Calculations with VASP 6.6.1 at the r2SCAN level furnish the formation energy, density of states near the Fermi level and mean nearest-neighbour distance of the 7 crystals that contain zirconium collected in the following table.

| crystal | structure | formation energy (eV/atom) | DOS within 0.2 eV of the Fermi level (states/eV per atom) | mean nearest-neighbour distance (Å) |
|---|---|---|---|---|
| ZrHf3Si4 | Pm | −0.8854 | 0.2 | 2.58 |
| Zr2VWN4 | Cm | −1.1205 | 0.4 | 2.17 |
| SrZrVPbO6 | F-43m | −2.8659 | 0.3 | 2.12 |
| Zr3HfN4 | Cmmm | −1.9954 | 0.3 | 2.26 |
| ZrW3Si5 | Cm | −0.1872 | 0.3 | 2.57 |
| ZrTa3Si4 | Pm | −0.5457 | 0.5 | 2.52 |
| ZrHf3AsC3 | Pmmm | −0.9480 | 0.2 | 2.35 |

Taken as a whole, the table shows the mean nearest-neighbour distance increasing with the formation energy, albeit not in every case. Compare Zr2VWN4 with Zr3HfN4. With −1.1205 eV/atom against −1.9954 eV/atom, Zr2VWN4 has a higher formation energy, yet its mean nearest-neighbour distance of 2.17 Å is smaller than the 2.26 Å of Zr3HfN4. The mean nearest-neighbour distance ranges from 2.12 Å for SrZrVPbO6 to 2.58 Å for ZrHf3Si4.